Density and volume per atom for a set of crystals that contain gold

For 9 crystals that contain gold, the density and volume per atom were calculated with CHGNet 0.3.0, using the chgnet package, and are collected in the table below. The mean atomic mass is not a result of the calculations. It follows directly from the chemical formula.

```
crystal            density (g/cm³)  mean atomic mass (u)  volume per atom (Å³)
CuAu (Pmma)                  14.49                 130.3                 14.93
CoCuAu2 (C2/m)               14.19                 129.1                 15.11
AuPd (P4/mmm)                15.04                 151.7                 16.75
TiAu (CsCl type)             11.73                 122.4                 17.33
MgAu (CsCl type)             10.13                 110.6                 18.13
CoCu2AuSn4 (P3m1)             9.03                 107.2                 19.71
LaAu2Si2 (I4/mmm)             9.85                 117.8                 19.85
LuAu (CsCl type)             14.00                 186.0                 22.06
CsAu (CsCl type)              6.38                 164.9                 42.91
```

- The volume per atom ranges from 14.93 Å³ for CuAu to 42.91 Å³ for CsAu.
- As a tendency, a larger volume per atom goes with a lower density. A few crystals may depart from it.
- The trend does not hold for LuAu and MgAu. Although LuAu has the larger volume per atom, 22.06 Å³ compared with 18.13 Å³, its density of 14.00 g/cm³ is higher than that of MgAu, 10.13 g/cm³.
- The higher density of LuAu comes from its heavier atoms. On average they weigh 186.0 u, while those of MgAu weigh 110.6 u, and this more than makes up for the larger volume per atom of LuAu.